Below are formation energy, maximum zone-centre phonon frequency without LO shift, elastic constant C12 and elastic constant C13 of 14 crystals of four elements. None of the values is measured. They were computed in UPET with PET-MAD-S 1.6.

```
crystal     structure  formation energy (eV/atom)  max. phonon at Γ, no LO shift (cm⁻¹)  C12 (GPa)  C13 (GPa)
Li2AgHF2        P-3m1                       −1.59                                1009.5      32.54      25.34
Zr3Nb3C2N4       P4mm                       −1.40                                 606.8     195.62      86.58
ZrHfGeN           R3m                       −1.26                                 517.6     112.73     108.20
BaSrMg4As4      P-3m1                       −1.16                                 295.8      23.62      23.65
YAl2Ga3N6        P3m1                       −1.05                                 840.4     105.82      98.88
TaV2CN2          P3m1                       −1.01                                 723.0     125.60     111.95
Al5In2BN8        P3m1                       −0.98                                1156.3     258.66     113.03
Hf2TaNbC4      P4/mmm                       −0.92                                 646.5     189.39      80.89
Zr4HgGeC2       P-6m2                       −0.84                                 546.7      60.99      70.25
MgSi2GeN4         I-4                       −0.77                                 911.8      62.09     130.29
NaSnHBr2       P4/mmm                       −0.72                                 235.1      19.91      −0.13
CsMg4AsN2      P4/mmm                       −0.58                                 475.0      13.06       5.35
TaRuCN         P4/mmm                       −0.17                                 431.6     345.05     171.34
Ga3SbAsN         P3m1                       −0.05                                 617.4      83.03      45.32
```

The trend is positive. A higher elastic constant C13 usually comes with a higher elastic constant C12. MgSi2GeN4 and Zr3Nb3C2N4 form an exception. MgSi2GeN4 has a higher elastic constant C13 (130.29 GPa against 86.58 GPa). Its elastic constant C12 is lower all the same (62.09 GPa against 195.62 GPa). Compare TaV2CN2 and Al5In2BN8. Their elastic constants C13 are 111.95 GPa and 113.03 GPa, nearly equal. Their elastic constants C12 are 125.60 GPa and 258.66 GPa, clearly apart. For elastic constant C12, TaRuCN leads with 345.05 GPa. CsMg4AsN2 comes last with 13.06 GPa.